### Computed values of lattice parameter c, mean nearest-neighbour distance and band gap for crystals with the wurtzite structure

The following table contains lattice parameter c, mean nearest-neighbour distance and band gap for 14 crystals with the wurtzite structure. The values were calculated with GPAW at the LDA level.

| crystal | c (Å) | mean nearest-neighbour distance (Å) | band gap (eV) |
|---|---|---|---|
| GeSn | 7.012 | 2.613 | 0.000 |
| CuS | 6.132 | 2.194 | 0.000 |
| ZrCl | 8.725 | 2.544 | 0.000 |
| WN | 6.331 | 1.968 | 0.000 |
| BS | 4.528 | 1.883 | 0.000 |
| AgBr | 6.918 | 2.614 | 0.692 |
| BSb | 6.009 | 2.233 | 0.769 |
| AgCl | 6.429 | 2.491 | 0.812 |
| BAs | 5.521 | 2.046 | 1.052 |
| AlAs | 6.538 | 2.438 | 1.608 |
| BeTe | 6.465 | 2.402 | 2.061 |
| ZnS | 6.132 | 2.289 | 2.221 |
| GeC | 5.274 | 1.965 | 2.306 |
| BeS | 5.590 | 2.080 | 3.321 |

The largest mean nearest-neighbour distance in the table is found for AgBr (2.614 Å), the smallest for BS (1.883 Å). Crystals with a larger mean nearest-neighbour distance tend to have a larger lattice parameter c as well. An exception is formed by BSb and WN: the mean nearest-neighbour distance of BSb (2.233 Å) is larger than that of WN (1.968 Å), yet its lattice parameter c (6.009 Å) is smaller than that of WN (6.331 Å). For AgBr relative to ZrCl, too, the tendency is not observed. With 2.614 Å against 2.544 Å, the mean nearest-neighbour distance of AgBr is larger, whereas its lattice parameter c of 6.918 Å is smaller than the value of 8.725 Å found for ZrCl.

A calculation with LDA usually yields band gaps that are smaller than measured.